**Films with (110) faces: mean nearest-neighbour distance, density of states near the Fermi level, surface energy and work function**

Shown below are 11 films with (110) faces with their mean nearest-neighbour distance, density of states near the Fermi level, surface energy and work function. All values were calculated with WC using SIESTA 5.4.2.

| crystal | crystal structure | film | mean nearest-neighbour distance (Å) | DOS within 0.2 eV of the Fermi level (states/eV per atom) | surface energy (J/m²) | work function (eV) |
|---|---|---|---|---|---|---|
| BaCa(110) | CsCl type | 16.4 Å | 3.8400 | 1.3 | 0.60 | 1.10 |
| LiPd2Sb(110) | Heusler | 4.5 Å | 2.6535 | 0.5 | 0.91 | 3.82 |
| LuS(110) | rock salt | 7.5 Å | 2.6148 | 0.4 | 1.30 | 2.76 |
| Al3Rh(110) | P4/mmm | 4.0 Å | 2.6069 | 0.6 | 1.72 | 4.28 |
| FeN(110) | zinc blende | 9.0 Å | 1.7824 | 0.6 | 1.78 | 4.99 |
| Ti(110) | fcc | 10.0 Å | 2.7685 | 1.6 | 2.23 | 2.66 |
| ZnNi(110) | P4/mmm | 9.6 Å | 2.4443 | 0.5 | 2.28 | 4.42 |
| NiCu(110) | P4/mmm | 7.0 Å | 2.4244 | 1.7 | 2.50 | 4.84 |
| FeNi(110) | P4/mmm | 8.7 Å | 2.4411 | 0.8 | 3.04 | 4.28 |
| TiMoN(110) | I4_1md | 4.4 Å | 1.9612 | 1.0 | 3.10 | 3.28 |
| FeCo(110) | Cmme | 9.1 Å | 2.3514 | 1.0 | 3.16 | 4.09 |

Of the crystals in the table, BaCa(110) has the largest mean nearest-neighbour distance at 3.8400 Å, and FeN(110) has the smallest, at 1.7824 Å. Crystals with a higher surface energy tend to have a smaller mean nearest-neighbour distance. One counterexample is FeNi(110), whose surface energy of 3.04 J/m² is higher than that of FeN(110) (1.78 J/m²), although its mean nearest-neighbour distance, 2.4411 Å, is larger than the 1.7824 Å of FeN(110).